### Calculated elastic constant C33 and elastic constant C44 for elemental crystals

I calculated the elastic constant C33 and elastic constant C44 of 7 elemental crystals with optB86b-vdW, using VASP 6.6.1, and the values are collected in the table below.

```
crystal	structure	C33 (GPa)	C44 (GPa)
Pd	hcp	279	29
Ru	hcp	682	198
Os	hcp	849	258
Si	I4/mmm	185	50
Ge	I4/mmm	116	32
Ge	P6_3/mmc	142	33
Sn	P6_3/mmc	84	17
```

Os comes out on top in elastic constant C44 at 258 GPa, while Sn sits at the bottom with 17 GPa. I see a general trend: a higher elastic constant C44 usually comes with a higher elastic constant C33. One case that goes against this is Ge (P6_3/mmc) and Pd: Ge (P6_3/mmc) has the higher elastic constant C44 of the two (33 GPa against 29 GPa), yet its elastic constant C33 of 142 GPa is lower than the 279 GPa of Pd.